# Minimum direct gap and mean nearest-neighbour distance across films with (11-20) faces that contain arsenic

The table lists minimum direct gap and mean nearest-neighbour distance for 11 films with (11-20) faces that contain arsenic. All values were calculated with PBE in GPAW 26.7.0.

```
crystal	crystal structure	film	minimum direct gap (eV)	mean nearest-neighbour distance (Å)
AlGaSbAs(11-20)	P3m1	8.5 Å	1.15	2.52
Ga2SbAs(11-20)	P3m1	4.2 Å	1.54	2.49
GaAlAs2(11-20)	R3m	10.1 Å	1.05	2.47
GaCuAsBr(11-20)	R3m	4.1 Å	1.81	2.36
Al2AsP(11-20)	P3m1	7.9 Å	1.83	2.37
AlGaInAs3(11-20)	P3m1	6.3 Å	0.69	2.51
AlGa2SbAs2(11-20)	P3m1	10.4 Å	0.91	2.51
AlBAs2(11-20)	R3m	5.5 Å	0.58	2.10
Al2BiAs(11-20)	R3m	8.6 Å	1.10	2.55
Ga3Sb2As(11-20)	P3m1	4.3 Å	1.40	2.55
AlAs(11-20)	wurtzite	4.0 Å	2.12	2.42
```

At the top of the minimum direct gap range is AlAs(11-20), with 2.12 eV. At the bottom is AlBAs2(11-20), with 0.58 eV. The mean nearest-neighbour distance and the minimum direct gap show no clear relation in this table.